**Computed values for films that contain zinc: band gap and mean nearest-neighbour distance**

This table gives 12 films that contain zinc and their band gap and mean nearest-neighbour distance. All values come from PBE calculations run in the unnamed plane-wave code.

\begin{tabular}{lrrrr}
\hline
crystal & crystal structure & film & band gap (eV) & mean nearest-neighbour distance (Å) \\
\hline
MgZn3Se2S2(11-20) & P3m1 & 4.0 Å & 2.856 & 2.33 \\
ZnSiN2(11-20) & P3m1 & 7.7 Å & 1.063 & 1.77 \\
MgZnSeS(11-20) & P3m1 & 12.1 Å & 2.350 & 2.40 \\
ZnNiSe2(11-20) & R-3m & 7.2 Å & 0.000 & 2.42 \\
ZnHg2SeS2(11-20) & P3m1 & 8.3 Å & 0.996 & 2.45 \\
ZnCdTeSe(11-20) & R3m & 19.7 Å & 1.020 & 2.56 \\
ZnPd(101) & P4/mmm & 4.4 Å & 0.000 & 2.62 \\
Mg2ZnAg(110) & Heusler & 11.7 Å & 0.000 & 2.85 \\
Ca2Zn3CdSb4(10-11) & – & 14 Å, Cd at the surface & 0.396 & 2.79 \\
Li2MgZnAg4(10-10) & R-3m & 3.9 Å & 0.000 & 2.66 \\
Zn2Cd3S5(010) & Cm & 8.1 Å & 1.876 & 2.39 \\
Hf4ZnCuPt2(110) & – & 9 Å, Zn at the surface & 0.000 & 2.79 \\
\hline
\end{tabular}

The mean band gap is 2.019 eV for the 4 crystals that contain sulfur. It is 0.310 eV for the rest. The band gap and the mean nearest-neighbour distance tend to move in opposite directions. A larger band gap usually goes with a smaller mean nearest-neighbour distance. The tendency does not hold for Ca2Zn3CdSb4(10-11) and ZnNiSe2(11-20). The band gap of Ca2Zn3CdSb4(10-11) is larger: 0.396 eV against 0.000 eV. But its mean nearest-neighbour distance is larger: 2.79 Å against 2.42 Å.